On the elastic constant C13, elastic constant C33 and elastic constant C11 of crystals of space group P-3m1 that contain selenium

We consider here 10 crystals of space group P-3m1 that contain selenium, whose elastic constant C13, elastic constant C33 and elastic constant C11 were computed with PET-OMat-S in UPET 0.3.1 and are listed in the table that follows.

```
crystal,C13 (GPa),C33 (GPa),C11 (GPa)
Cd3SeS2,45,108,109
TiCrSe2,51,131,115
TiMoSe2,127,221,179
Zr2InSe3,23,29,80
TiWSe2,123,247,211
Cr2TeSe,40,85,89
Fe5CoSe6,76,111,118
ZnPb2TeSe2,36,82,46
MgZn2Se2S,37,120,109
ZnPb2Te2Se,34,67,50
```

On the whole, crystals with a higher elastic constant C33 also have a higher elastic constant C11, though the tendency is not without exceptions. The tendency does not hold for ZnPb2TeSe2 and Zr2InSe3. Although the elastic constant C33 of ZnPb2TeSe2 is higher (82 GPa as against 29 GPa), its elastic constant C11 of 46 GPa is lower than the 80 GPa of Zr2InSe3. A mean elastic constant C33 of 200 GPa is found for the 3 crystals that contain titanium, and one of 86 GPa for the remaining crystals.